Crystals that contain tungsten and their bulk modulus, mean nearest-neighbour distance and Poisson's ratio

Calculations with MACE-MPA-0 in MACE 0.3.16 provided the bulk modulus, mean nearest-neighbour distance and Poisson's ratio for the 14 crystals that contain tungsten in the following table. Some of these crystals exist only on paper, and calculations like these cannot tell which of them can be made.

| crystal | structure | bulk modulus (GPa) | mean nearest-neighbour distance (Å) | Poisson's ratio |
|---|---|---|---|---|
| CrW2MoN4 | P-3m1 | 408.88 | 2.1378 | 0.3026 |
| Nb3WC2N2 | Pm | 337.27 | 2.1816 | 0.3392 |
| ZrNbWN3 | I4mm | 335.20 | 2.1532 | 0.3563 |
| Ti2W2C3N | Fmm2 | 330.99 | 2.1633 | 0.3236 |
| TaRhWMo | F-43m | 291.43 | 2.7449 | 0.4113 |
| Co2RhW | P4/mmm | 279.41 | 2.6125 | 0.2604 |
| W5Si7Ge3 | Fmm2 | 259.66 | 2.6093 | 0.2279 |
| HfWN2 | P-3m1 | 253.38 | 2.2295 | 0.3123 |
| TiCo4W | F-43m | 208.57 | 2.4833 | 0.3284 |
| Al5PtW2 | P4/mmm | 185.40 | 2.7117 | 0.4063 |
| HfWSi | I4mm | 173.85 | 2.7168 | 0.3428 |
| HfTiWC | R3m | 161.42 | 2.3439 | 0.3556 |
| Ti2WGe6 | C222 | 154.46 | 2.6550 | 0.2360 |
| SrWS4 | I4_1/a | 39.56 | 2.3582 | 0.3283 |

Of all entries, TaRhWMo has the highest Poisson's ratio (0.4113) and W5Si7Ge3 the lowest (0.2279). No clear connection between Poisson's ratio and mean nearest-neighbour distance appears in these data.